Computed density, mean nearest-neighbour distance and formation energy for crystals of space group R-3m that contain nitrogen

The table lists the density, mean nearest-neighbour distance and formation energy of 15 crystals of space group R-3m that contain nitrogen, calculated with PET-OMat-S in UPET.

| crystal | density (g/cm³) | mean nearest-neighbour distance (Å) | formation energy (eV/atom) |
|---|---|---|---|
| Sr2N | 3.49 | 2.6183 | −0.5820 |
| Sc3Al2N5 | 4.17 | 2.1545 | −1.6191 |
| V2Si3CN4 | 4.65 | 1.9128 | −0.3583 |
| CdGeN2 | 5.23 | 1.8850 | 0.6906 |
| Y3N2 | 5.28 | 2.3998 | −1.4087 |
| Ti3V2CN4 | 5.57 | 2.0919 | −1.3674 |
| TiCrN2 | 5.81 | 2.0831 | −1.1147 |
| Zr5HfN8 | 6.49 | 2.1358 | −1.6269 |
| Ge3Sn3N8 | 6.83 | 1.9980 | 0.1640 |
| ScGaIn2N4 | 7.01 | 2.2543 | −0.3258 |
| Ga3In2N5 | 7.62 | 2.2129 | 0.1349 |
| GaIn3N4 | 7.97 | 2.2876 | 0.2182 |
| TiTa2Nb2N5 | 10.34 | 2.1865 | −1.0954 |
| ZrTa2Nb2N5 | 10.55 | 2.2135 | −1.1039 |
| HfTa2Nb2N5 | 11.93 | 2.2105 | −1.0935 |

Neither a rising nor a falling trend of the density with the formation energy can be identified in these data. Descending the group gives TiTa2Nb2N5 −1.0954 eV/atom, ZrTa2Nb2N5 −1.1039 eV/atom, HfTa2Nb2N5 −1.0935 eV/atom, so the formation energy does not vary monotonically with the position in the group. Calculations of this kind do not show whether all of these crystals can be made, and some of them exist only on paper.